## Table of computed maximum zone-centre phonon frequency without LO shift and Poisson's ratio for crystals of three elements

This table collects the calculated maximum zone-centre phonon frequency without LO shift and Poisson's ratio of 13 crystals of three elements. UPET serves for all calculations, which use PET-OMAD-S.

```
crystal             max. phonon at Γ, no LO shift (cm⁻¹)  Poisson's ratio
HfSiC2 (Cm)                                          818            0.394
InCuO2 (P6_3/mmc)                                    706            0.390
ScInN2 (Pna2_1)                                      605            0.359
ZrCu2Bi2 (P-3m1)                                     204            0.312
NbAlC2 (P-6m2)                                       578            0.302
WMoC (I-4m2)                                         742            0.294
MgSnN2 (P3m1)                                        657            0.290
LaNi2P2 (I4/mmm)                                     308            0.263
KLi2Sb (Heusler)                                     248            0.258
ZrNiSi (Pnma)                                        401            0.253
KZnAs (P6_3/mmc)                                     242            0.237
Ti3GaC2 (P6_3/mmc)                                   666            0.207
YVB4 (Pmmm)                                          934            0.197
```

The Poisson's ratio ranges from 0.197 for YVB4 to 0.394 for HfSiC2. The Poisson's ratio and the maximum zone-centre phonon frequency without LO shift show no clear relation in this table.